**Results for crystals of three elements: net spin moments per atom**

The table below contains 16 crystals of three elements, together with their net spin moments per atom as calculated in GPAW with PBEsol. The geometries used here come from a relaxation carried out beforehand with PBE. Unlike the other columns, the mean atomic mass is not calculated but taken from the formula.

| crystal | structure | net moment per atom (μB) | mean atomic mass (u) |
|---|---|---|---|
| MnFe2O4 | spinel | 1.639 | 32.95 |
| Fe2CoAu | Pmmm | 1.760 | 91.90 |
| Fe3W3Ge2 | Pmmm | 0.717 | 108.04 |
| Ga2FeTe4 | P-42m | 0.000 | 100.81 |
| MoGeO4 | Cmmm | 0.000 | 38.76 |
| CeIn2As2 | P-3m1 | 0.226 | 103.92 |
| CrFeO3 | R3c | 0.000 | 31.17 |
| Cr2GeC | P6_3/mmc | 0.000 | 47.16 |
| FePtAs | P-62m | 0.927 | 108.62 |
| GaFe3O6 | R3 | 0.500 | 33.33 |
| Hf3TaFe8 | P3m1 | 0.964 | 96.93 |
| MgTiCl3 | Cmcm | 0.589 | 35.70 |
| Zr2GaFe3 | P6_3/mmc | 0.601 | 69.95 |
| ZnCr2S4 | spinel | 0.855 | 42.52 |
| CaMg4Mn | P-6m2 | 0.654 | 32.04 |
| CrInO3 | R3c | 0.600 | 42.96 |

Knowing the net spin moment per atom of a crystal in this table gives no clear indication of its mean atomic mass. The 3 crystals that contain germanium have a mean net spin moment per atom of 0.239 μB, while the others have a mean of 0.717 μB.